A table of films with (11-20) faces and their electron affinity and minimum direct gap

This table collects 14 films with (11-20) faces together with their electron affinity and minimum direct gap. The values come from calculations with HSE06, run in VASP. Keep in mind that the structures were first relaxed with PBE, and only then were the values calculated with another method.

| crystal | crystal structure | film | electron affinity (eV) | minimum direct gap (eV) |
|---|---|---|---|---|
| In2AsP(11-20) | R3m | 6.4 Å | 4.3 | 1.498 |
| BeSnAs2(11-20) | R3m | 4.0 Å | 4.2 | 1.769 |
| B2PN(11-20) | R3m | 8.7 Å | 4.2 | 1.942 |
| In2CS(11-20) | R3m | 7.7 Å | 4.1 | 1.258 |
| MgGeN2(11-20) | P3m1 | 4.9 Å | 4.1 | 1.925 |
| PbSb2O6(11-20) | P-31m | 5.4 Å | 4.0 | 3.921 |
| Al2GaSb3(11-20) | P3m1 | 4.4 Å | 3.5 | 2.015 |
| ZnTe(11-20) | wurtzite | 10.9 Å | 3.1 | 2.691 |
| Mg2SeS(11-20) | P3m1 | 4.1 Å | 3.0 | 3.853 |
| SiGe3(11-20) | P3m1 | 6.0 Å, H-capped | 2.9 | 3.003 |
| TiHgN2(11-20) | P3m1 | 6.9 Å | 2.8 | 2.410 |
| AlN(11-20) | wurtzite | 9.4 Å | 2.5 | 4.167 |
| Ca2TeSe(11-20) | R-3m | 8.7 Å | 2.3 | 2.665 |
| LaCuSO(11-20) | P-6m2 | 4.0 Å | 1.5 | 3.236 |

Of all the crystals in the table, In2AsP(11-20) has the largest electron affinity, 4.3 eV, and LaCuSO(11-20) has the smallest, 1.5 eV. There is a tendency here: a larger minimum direct gap usually goes along with a smaller electron affinity. The trend is not followed by PbSb2O6(11-20) and TiHgN2(11-20). The minimum direct gap of PbSb2O6(11-20) is larger (3.921 eV, against 2.410 eV for TiHgN2(11-20)), while the electron affinity of PbSb2O6(11-20), at 4.0 eV, is larger than the 2.8 eV of TiHgN2(11-20).